# Point defects in crystals that contain indium, distance to the site's neighbours, change in volume per atom and substitution energy

We ran PBEsol calculations in the unnamed code for 10 point defects in crystals that contain indium. The table gives the resulting distance to the site's neighbours, change in volume per atom and substitution energy for each of them.

| crystal | crystal structure | defect | mean distance to neighbours (Å) | change in volume (%) | substitution energy (eV) |
|---|---|---|---|---|---|
| MgIn7 | Fm-3m | Al-doped, cell of 32 atoms | 3.2481 | −0.2 | 0.8 |
| In7Te10 | R32 | I-doped, cell of 34 atoms | 2.8774 | 0.1 | −0.1 |
| In3AgP2Se2 | P-4m2 | Tl-doped, cell of 32 atoms | 2.5962 | 0.4 | 0.8 |
| Al3In5Sb6P2 | Pm | Si-doped, cell of 32 atoms | 2.5026 | 0.3 | 1.2 |
| InCuSe2 | I-42d | Li-doped, cell of 40 atoms | 2.5015 | −1.4 | −0.3 |
| AlIn4Sb2P3 | R3m | Si-doped, cell of 30 atoms | 2.4713 | −2.0 | 1.0 |
| Zr2InN | P6_3/mmc | P-doped, cell of 32 atoms | 2.4224 | 2.9 | 2.0 |
| In2Si2O7 | C2/m | Pb-doped, cell of 33 atoms | 2.3549 | 1.9 | 2.2 |
| AlIn3N4 | P-43m | Cd-doped, cell of 32 atoms | 2.2246 | 2.7 | 4.9 |
| Al2GaIn3N6 | Cm | C-doped, cell of 48 atoms | 2.0687 | 0.4 | 3.8 |

In most cases, the crystal with the higher substitution energy has the smaller distance to the site's neighbours. Al-doped MgIn7 and Li-doped InCuSe2 go against this tendency. With a substitution energy of 0.8 eV, Al-doped MgIn7 is above Li-doped InCuSe2 (−0.3 eV), while the distance to the site's neighbours of Al-doped MgIn7, 3.2481 Å, is larger than that of Li-doped InCuSe2, 2.5015 Å.

If you take only the 3 crystals that contain nitrogen, the mean substitution energy is 3.6 eV, compared with 0.8 eV for the rest. Cd-doped AlIn3N4 has the highest substitution energy of all entries (4.9 eV), while Li-doped InCuSe2 has the lowest (−0.3 eV).

The defects are neutral, and their energies are given for atoms exchanged with the pure elements.